## Crystals of the Cu3Au type and their mean nearest-neighbour distance, bulk modulus and longitudinal speed of sound

MACE 0.3.16 was used with MACE-MPA-0 for all entries. The table holds mean nearest-neighbour distance, bulk modulus and longitudinal speed of sound. It covers 18 crystals of the Cu3Au type.

```
crystal	mean nearest-neighbour distance (Å)	bulk modulus (GPa)	longitudinal speed of sound (km/s)
La3Mg	3.637	24	2.858
LuIn3	3.251	55	3.250
VAg3	2.924	73	3.416
CoAg3	2.857	100	3.913
ZnNi3	2.531	162	5.365
Co3Ag	2.614	167	5.325
Fe3Ge	2.584	170	5.577
Co3Au	2.618	180	4.883
Ni3Cu	2.510	181	5.705
AgPt3	2.822	186	3.820
AuRh3	2.768	206	4.826
Co3Mo	2.535	215	6.208
PdPt3	2.801	227	4.056
NbCo3	2.581	235	6.411
NiPt3	2.745	240	4.318
VPt3	2.775	256	4.850
ZrIr3	2.821	273	5.306
Ru3Mo	2.735	291	6.700
```

La3Mg has the largest mean nearest-neighbour distance in the table, at 3.637 Å. Ni3Cu has the smallest, at 2.510 Å. The longitudinal speed of sound tends to go against the mean nearest-neighbour distance. Crystals whose mean nearest-neighbour distance is larger mostly have a longitudinal speed of sound that is lower. An exception is Ru3Mo compared with ZnNi3. Its mean nearest-neighbour distance is larger: 2.735 Å versus 2.531 Å. Its longitudinal speed of sound is higher: 6.700 km/s versus 5.365 km/s.